For each of 6 crystals of space group I-4 that contain oxygen, the lattice parameter c and c-axis lattice thermal conductivity at 300 K were calculated with PET-OMat-S using UPET 0.3.1 and are given in the table below.

| crystal | c (Å) | c-axis lattice thermal conductivity at 300 K (W/(m K)) |
|---|---|---|
| LiGeBO4 | 6.974 | 18 |
| BPO4 | 6.700 | 42 |
| LiPbBO4 | 7.131 | 6 |
| LiSiBO4 | 6.895 | 21 |
| LiSnBO4 | 7.084 | 7 |
| BAsO4 | 6.863 | 41 |

Without exception, the order of the crystals by c-axis lattice thermal conductivity at 300 K is opposite to their order by lattice parameter c.